## Screening of point defects in crystals that contain zinc: distance to the site's neighbours, maximum gap near the Fermi level and change in volume per atom

This table reports calculated distance to the site's neighbours, maximum gap near the Fermi level and change in volume per atom for 7 point defects in crystals that contain zinc. All values come from revPBE+D3(BJ) calculations performed in SIESTA.

| crystal | crystal structure | defect | mean distance to neighbours (Å) | max. gap near the Fermi level (eV) | change in volume (%) |
|---|---|---|---|---|---|
| ZnCdSe2 | P3m1 | S-doped, cell of 36 atoms | 2.4110 | 1.1 | -0.88 |
| MgZn4O5 | I-4m2 | 12.5% Al | 1.8102 | 1.1 | -0.40 |
| ZnCdTe2 | R3m | 14.3% Al | 2.6439 | 1.1 | -0.30 |
| ZnCdO2 | P3m1 | 25% Mg | 2.0276 | 0.4 | 0.03 |
| MgZn3O4 | P-4m2 | F-doped, cell of 32 atoms | 2.1617 | 1.3 | 1.65 |
| ZnSb2O4 | P4_2/mbc | Cd-doped, cell of 28 atoms | 2.2781 | 2.5 | 3.59 |
| Mg7ZnO8 | P2/m | 6.25% Cl | 2.3660 | 3.3 | 6.96 |

With a maximum gap near the Fermi level of 3.3 eV, Mg7ZnO8 with 6.25% Cl stands at the top of the set. ZnCdO2 with 25% Mg stands at the bottom, with 0.4 eV. For most pairs of crystals in the table, the one with the larger change in volume per atom also has the larger maximum gap near the Fermi level. An exception is ZnCdO2 with 25% Mg. Its change in volume per atom (0.03 %) is larger than that of S-doped ZnCdSe2 (-0.88 %), yet its maximum gap near the Fermi level, 0.4 eV, is smaller than the 1.1 eV of S-doped ZnCdSe2. Of the crystals in the table, 3 contain cadmium. Their maximum gap near the Fermi level averages 0.9 eV, against 2.0 eV for the others.